# Computed band gaps of crystals of space group P3m1

For 15 crystals of space group P3m1 we compute the band gaps with G0W0@PBE in VASP 6.6.1. The table gives the values. The crystal structures stem from an earlier relaxation with r2SCAN+D3(BJ). We take the mean atomic mass directly from the formula, not from the calculations.

| crystal | mean atomic mass (u) | band gap (eV) |
|---|---|---|
| ZrSnSe2S2 | 72.0 | 1.25 |
| ZrSnSe3S | 79.8 | 1.24 |
| Ga2In2Se3S | 79.8 | 1.43 |
| HfSnSe2S2 | 86.5 | 1.39 |
| WMoSeS3 | 75.8 | 1.36 |
| SiSnS4 | 45.8 | 1.73 |
| Al4TeSeS2 | 47.3 | 1.42 |
| Al4Se3S | 47.1 | 2.20 |
| ScInS3 | 51.2 | 2.63 |
| SnSeS | 76.6 | 1.59 |
| ZrHfSnSe6 | 95.8 | 1.08 |
| W2TeSe2S | 114.2 | 1.06 |
| Zr2HfSe3S3 | 77.1 | 1.35 |
| GeSnS4 | 53.3 | 1.42 |
| Ga4TeSeS2 | 68.7 | 1.33 |

Crystals with a higher mean atomic mass mostly have a smaller band gap. A comparison of Ga2In2Se3S and Ga4TeSeS2 runs against this tendency. Ga2In2Se3S has the higher mean atomic mass of the two (79.8 u against 68.7 u), while its band gap (1.43 eV) is larger than that of Ga4TeSeS2 (1.33 eV). These results say nothing about whether all the crystals can be made. Some of them have never left the page.